This table holds the formation energy and minimum direct gap that I calculated for 17 crystals that contain sulfur. The calculations were done with PBE in ABINIT 10.8.3. I derived the mean atomic mass from each formula. It is not a calculated result.

```
crystal	structure	formation energy (eV/atom)	minimum direct gap (eV)	mean atomic mass (u)
Ge4SN4O	Cm	-0.32	2.35	39.46
AgGaS2	I-42d	-0.52	0.92	60.43
ZnS	NiAs type	-0.48	1.50	48.72
ZnS	R3m	-0.82	2.02	48.72
ZnCd3Sn2Se5S	P3m1	-0.49	0.71	88.91
AlInCu2S4	P-3m1	-0.51	1.24	49.64
Mg5TeS4	I-4m2	-1.29	1.91	37.74
MgHg3S4	Amm2	-0.46	0.15	94.29
Na2S	P6_3/mmc	-0.97	1.63	26.01
ZnS	P3m1	-0.82	2.01	48.72
AlCuS2	I-42d	-0.82	1.60	38.66
Pb5Te3SeS	I4mm	-0.44	0.53	152.98
V2S5	Pmmn	-0.53	0.60	37.45
Si4SN4O	Cm	-1.26	4.82	21.64
Zr2HfTiS8	I-42m	-1.27	0.73	55.44
Li4TiS3O	Cmc2_1	-1.56	1.95	20.87
LiHS	Ama2	-0.78	3.45	13.34
```

As a rule, the minimum direct gap is smaller where the mean atomic mass is higher, though not in every case. An exception is ZnS (NiAs type): its mean atomic mass (48.72 u) is higher than that of V2S5 (37.45 u), yet its minimum direct gap (1.50 eV) is larger than that of V2S5 (0.60 eV). I separated the 3 crystals that contain oxygen from the rest. Their mean minimum direct gap is 3.04 eV, that of the rest 1.36 eV.